Calculations with PBEsol in GPAW 26.7.0 gave the density, mean nearest-neighbour distance, formation energy and minimum direct gap of 19 crystals of four elements, which are listed in the table.

```
crystal      structure  density (g/cm³)  mean nearest-neighbour distance (Å)  formation energy (eV/atom)  minimum direct gap (eV)
K3Na3Li6As4         Cm              2.1                               2.7348                      −0.433                      0.7
CsCNO             Pnma              3.1                               1.6769                      −0.993                      4.5
Li2ZnSnS4           Pc              3.2                               2.3556                      −0.916                      2.2
Ca6Sb3Br2Cl       P31m              3.2                               2.9286                      −1.442                      1.5
KNa4CuSb2         R-3m              3.3                               2.9405                      −0.338                      1.0
K2TeOF4           Cmcm              3.6                               2.1615                      −2.317                      5.0
CaSc2TiO6         Imm2              3.8                               1.9617                      −3.289                      2.9
Mg2Zn2Se3S          Pm              4.0                               2.4152                      −0.978                      1.7
Ba3V4Pb3S16       C2/m              4.5                               2.3211                      −0.986                      1.0
AlInSbP            R3m              4.5                               2.4836                      −0.201                      0.2
Na2ZrMoO6           R3              4.5                               2.0138                      −2.440                      2.1
CaPbC2O6           R-3              4.6                               1.5229                      −1.882                      4.2
Mg2GeSnO6           Cm              4.7                               1.8779                      −2.017                      0.6
Al2InSb2As          Cm              4.7                               2.5664                      −0.174                      0.6
CaCdMo2O8          I-4              5.2                               1.8766                      −2.176                      2.7
ZnCu2SiSe4       I-42m              5.3                               2.3528                      −0.381                      0.4
Cd3HgSe2S2        Pmm2              6.0                               2.5678                      −0.502                      0.3
NaSn2BiO6         Cmm2              7.0                               2.0857                      −1.546                      2.2
SnPb2Te2Se       P-3m1              7.8                               3.0970                      −0.388                      0.2
```

Across the table, the mean nearest-neighbour distance ranged from 1.5229 Å for CaPbC2O6 to 3.0970 Å for SnPb2Te2Se. The mean nearest-neighbour distance mostly rose with the formation energy across the table.

ZnCu2SiSe4 (formation energy −0.381 eV/atom, mean nearest-neighbour distance 2.3528 Å) and Ca6Sb3Br2Cl (formation energy −1.442 eV/atom, mean nearest-neighbour distance 2.9286 Å) did not fit: the crystal with the higher formation energy had the smaller mean nearest-neighbour distance. A further departure was recorded for CsCNO relative to K2TeOF4. Its formation energy was higher (−0.993 eV/atom against −2.317 eV/atom), and its mean nearest-neighbour distance was nevertheless smaller (1.6769 Å against 2.1615 Å). For CsCNO the formation energy was −0.993 eV/atom and the mean nearest-neighbour distance 1.6769 Å. For Mg2Zn2Se3S the formation energy was close, at −0.978 eV/atom, but the mean nearest-neighbour distance was 2.4152 Å.